Calculated maximum gap near the Fermi level, defect formation energy and outward shift of the neighbours of point defects in crystals that contain caesium

The table lists the maximum gap near the Fermi level, defect formation energy and outward shift of the neighbours of 10 point defects in crystals that contain caesium, calculated with PBEsol in VASP.

\begin{tabular}{lrrrrr}
\hline
crystal & crystal structure & defect & max. gap near the Fermi level (eV) & defect formation energy (eV) & mean outward shift of neighbours (Å) \\
\hline
Cs2Ge2Br3Cl3 & Cm & Br-on-Cl antisite (1-fold site), cell of 30 atoms & 0.697 & 0.3 & 0.10 \\
CsKIBr & Pmm2 & K vacancy, +1\% biaxial strain in the (100) plane, cell of 31 atoms & 4.033 & 4.2 & 0.26 \\
Cs2PdCl4 & P4/mmm & Cl vacancy, cell of 27 atoms & 1.593 & 2.5 & 0.19 \\
Cs5Br2Cl3 & Cmmm & Br vacancy, cell of 29 atoms & 3.592 & 4.2 & -0.01 \\
Cs2ScAgCl6 & Fm-3m & Ag-on-Cs antisite, cell of 30 atoms & 2.987 & 4.3 & -0.02 \\
Cs2RbI3 & I4/mmm & Cs vacancy, cell of 29 atoms & 3.888 & 4.4 & 0.18 \\
CsMnCl3 & R3m & Cs vacancy (site 3 of 3), cell of 29 atoms & 1.349 & 3.9 & 0.04 \\
Cs4Au6S5 & P31m & Au-on-S antisite (3-fold site), cell of 30 atoms & 1.397 & 2.6 & -0.52 \\
CsKNiF6 & F-43m & F vacancy, cell of 35 atoms & 0.796 & 2.0 & -0.03 \\
CsBe2BO3F2 & R32 & F vacancy, cell of 35 atoms & 4.680 & 6.7 & 0.06 \\
\hline
\end{tabular}

The defect formation energy mostly follows the maximum gap near the Fermi level. A crystal whose maximum gap near the Fermi level is larger usually also has a higher defect formation energy. The Cl vacancy in Cs2PdCl4 and the Cs vacancy in CsMnCl3 break the pattern. The Cl vacancy in Cs2PdCl4 has the larger maximum gap near the Fermi level, 1.593 eV to 1.349 eV, but its defect formation energy is lower, 2.5 eV to 3.9 eV. Of all entries, the F vacancy in CsBe2BO3F2 reaches the largest maximum gap near the Fermi level with 4.680 eV, while the Br-on-Cl antisite in Cs2Ge2Br3Cl3 stays at 0.697 eV, the smallest value listed. The defects are neutral, and their energies are for atoms exchanged with the pure elements.